### Crystals with the zinc-blende structure with their computed density of states near the Fermi level, longitudinal speed of sound and band gap

Listed are 9 crystals with the zinc-blende structure together with their density of states near the Fermi level, longitudinal speed of sound and band gap. The numbers come from calculations with PBEsol, run in Quantum ESPRESSO.

| crystal | DOS within 0.2 eV of the Fermi level (states/eV per atom) | longitudinal speed of sound (km/s) | band gap (eV) |
|---|---|---|---|
| GaBi | 0.105 | 3.11 | 0.00 |
| CoN | 0.711 | 7.32 | 0.00 |
| NiN | 0.884 | 6.69 | 0.00 |
| FeN | 0.640 | 7.97 | 0.00 |
| TiN | 0.430 | 8.69 | 0.00 |
| HfN | 0.320 | 5.41 | 0.00 |
| TaC | 0.359 | 5.45 | 0.00 |
| GePb | 0.170 | 2.98 | 0.00 |
| GeSn | 0.046 | 4.12 | 0.00 |

The highest longitudinal speed of sound in the table belongs to TiN, at 8.69 km/s. At the other end, GePb has the lowest longitudinal speed of sound, at 2.98 km/s. Looking down the table, you will see that a higher longitudinal speed of sound mostly comes with a higher density of states near the Fermi level, although not in every case. Compare NiN with TiN. The density of states near the Fermi level is 0.884 states/eV per atom for NiN and 0.430 states/eV per atom for TiN, so NiN has the higher density of states near the Fermi level. Even so, its longitudinal speed of sound is lower: 6.69 km/s against 8.69 km/s. For the 5 entries that contain nitrogen, the longitudinal speed of sound averages 7.22 km/s. For all other entries the average is 3.92 km/s.

As a rule, measured band gaps are larger than those obtained with PBEsol.